# Minimum direct gap and mean nearest-neighbour distance of crystals that contain silicon, a worked exercise

Here 16 crystals that contain silicon are set out with their minimum direct gap and mean nearest-neighbour distance. None of these figures is measured: each was computed with LDA in SIESTA 5.4.2.

```
crystal       structure  minimum direct gap (eV)  mean nearest-neighbour distance (Å)
ZrSi2GeSn2N8         Pm                    1.561                                 1.84
SiSnC2            P-4m2                    2.093                                 1.98
Ca2TiSiO6         Fm-3m                    2.497                                 1.94
Si7Sn             P-4m2                    0.268                                 2.39
Si3Ge              Pmma                    0.562                                 2.36
HfSiO4             Pmma                    4.568                                 1.71
MgSiP2            I-42d                    1.179                                 2.31
Si9Ge5              R3m                    0.883                                 2.37
HfSi2SnO8         I-4m2                    2.757                                 1.70
Zr2SiGeO8         I-4m2                    4.785                                 1.76
Si3Ge2             Imm2                    0.325                                 2.38
SiO2                 C2                    6.588                                 1.62
LiSi2N3          Cmc2_1                    5.509                                 1.76
Si2GeN4          P2_1/m                    3.845                                 1.74
Hf5SiN8           F-43m                    1.009                                 1.98
MgSiSe3             R-3                    0.990                                 2.49
```

The minimum direct gap and the mean nearest-neighbour distance broadly move in opposite directions: the crystals with a larger minimum direct gap are, for the most part, those with a smaller mean nearest-neighbour distance. This does not hold for every pair. Although the minimum direct gap of LiSi2N3 (5.509 eV) is larger than that of HfSi2SnO8 (2.757 eV), the mean nearest-neighbour distance of LiSi2N3 is larger: 1.76 Å against 1.70 Å. With minimum direct gaps of 1.009 eV and 0.990 eV, Hf5SiN8 and MgSiSe3 are close in minimum direct gap. Their mean nearest-neighbour distances, however, are 1.98 Å and 2.49 Å respectively. At one end of the range of mean nearest-neighbour distances stands MgSiSe3, with 2.49 Å. At the other end is SiO2, with 1.62 Å.